# Films that contain antimony: mean nearest-neighbour distance and surface energy

The table below lists the mean nearest-neighbour distance and surface energy of 9 films that contain antimony, all calculated with MACE-MPA-0 in MACE.

```
crystal,crystal structure,film,mean nearest-neighbour distance (Å),surface energy (J/m²)
NaSbTeSe(11-20),R3m,4.2 Å,2.714,0.17
InSb(110),zinc blende,4.7 Å,2.826,0.33
GaInSb2(11-20),P3m1,8.9 Å,2.714,0.35
AlIn2Sb3(100),I-4m2,4.6 Å,2.755,0.37
Ga2SbP(11-20),P3m1,6.2 Å,2.429,0.39
ThSb(001),rock salt,18.9 Å,3.153,0.65
CrPtSb2(10-10),P-3m1,14.3 Å,2.739,0.68
Ni2SbTe2(11-20),P6_3/mmc,7.8 Å,2.499,0.75
Zr6ZnSb2(10-10),P-62m,6.6 Å,2.850,1.30
```

The surface energy does not appear to follow the mean nearest-neighbour distance in any clear way for this set of crystals. The 3 crystals that contain indium have a mean surface energy of 0.35 J/m², while the rest average 0.66 J/m².